### Density of states near the Fermi level and work function of films that contain indium

The table lists density of states near the Fermi level and work function for 9 films that contain indium. All values were calculated with HSE06 in the unnamed plane-wave code. A separate r2SCAN relaxation preceded these calculations.

```
crystal,crystal structure,film,DOS within 0.2 eV of the Fermi level (states/eV per atom),work function (eV)
InAs(110),rock salt,12.0 Å,0.377,4.80
InBiS2(100),P2_1/m,12.5 Å,0.096,4.55
V2In(110),I4/mmm,4.5 Å,0.725,4.50
Ti3In3Ir2(10-10),P-62m,12.6 Å,0.403,4.21
In2Ag(100),I4/mcm,13.6 Å,0.390,4.01
Ti2In5(100),P4/mbm,5.0 Å,0.957,3.94
Sc6In2O(111),Fm-3m,20.5 Å,0.858,3.91
Zr3AlIn2(110),P4/mmm,6.5 Å,0.801,3.90
Hf2In5(100),P4/mbm,10.2 Å,0.554,3.81
```

Where the work function is larger, the density of states near the Fermi level is usually lower. Against this trend, the density of states near the Fermi level of Ti2In5(100) (0.957 states/eV per atom) is higher than that of Hf2In5(100) (0.554 states/eV per atom), even though the work function of Ti2In5(100) (3.94 eV) is larger than that of Hf2In5(100) (3.81 eV). The largest work function is found for InAs(110) (4.80 eV), the smallest for Hf2In5(100) (3.81 eV).